Computed outward shift of the neighbours and defect formation energy for zinc vacancies

The data set covers 17 zinc vacancies. For each of them it gives the outward shift of the neighbours and defect formation energy, calculated with PET-MAD-S 1.6 using UPET 0.3.1.

```
crystal	crystal structure	defect	mean outward shift of neighbours (Å)	defect formation energy (eV)
Zn5TeSe3S	Imm2	Zn vacancy (site 2 of 5), cell of 29 atoms	-0.227	2.610
CaZn2BiAs	P3m1	Zn vacancy (4-fold site), cell of 29 atoms	-0.193	0.594
ZnGeP2	I-42d	Zn vacancy, cell of 31 atoms	-0.164	2.911
ZnCdTeSe	P3m1	Zn vacancy, cell of 35 atoms	-0.139	2.770
ZnSnAs2	R3m	Zn vacancy, cell of 27 atoms	-0.131	2.756
Ti3Zn3N	Fd-3m	Zn vacancy (6-fold site), cell of 27 atoms	-0.123	1.491
RbZn4As3	P4/mmm	Zn vacancy, cell of 31 atoms	-0.080	1.382
BaZn2As2	I4/mmm	Zn vacancy, cell of 24 atoms	-0.057	1.693
Zn2HgSeS2	P3m1	Zn vacancy (site 1 of 4), cell of 35 atoms	-0.039	3.538
Sc2ZnAl	Heusler	Zn vacancy, cell of 31 atoms	-0.039	1.570
ZnAgPt2	Pmmm	Zn vacancy, +1% biaxial strain in the (100) plane, cell of 31 atoms	-0.028	2.557
ZnS	R3m	Zn vacancy (site 5 of 5), cell of 39 atoms	-0.027	2.644
MgZnSeS	P3m1	Zn vacancy (next to 3 S and 1 Se), cell of 47 atoms	-0.018	4.223
SrZn2P2	P-3m1	Zn vacancy, cell of 29 atoms	0.063	2.534
La2MgZn3Al4	P-4m2	Zn vacancy (4-fold site), cell of 29 atoms	0.116	1.944
ZnBe3SeO3	Pm	Zn vacancy, cell of 31 atoms	0.153	0.925
KLaZnH6	P3m1	Zn vacancy, cell of 53 atoms	0.201	2.529
```

Between outward shift of the neighbours and defect formation energy there is no evident trend across the listed crystals. Of all entries, the Zn vacancy in MgZnSeS has the highest defect formation energy (4.223 eV) and the Zn vacancy in CaZn2BiAs the lowest (0.594 eV). The 4 crystals that contain sulfur have a mean defect formation energy of 3.254 eV. For the others, the mean is 1.974 eV. Defect energies refer to atoms exchanged with the pure elements, and every defect is neutral.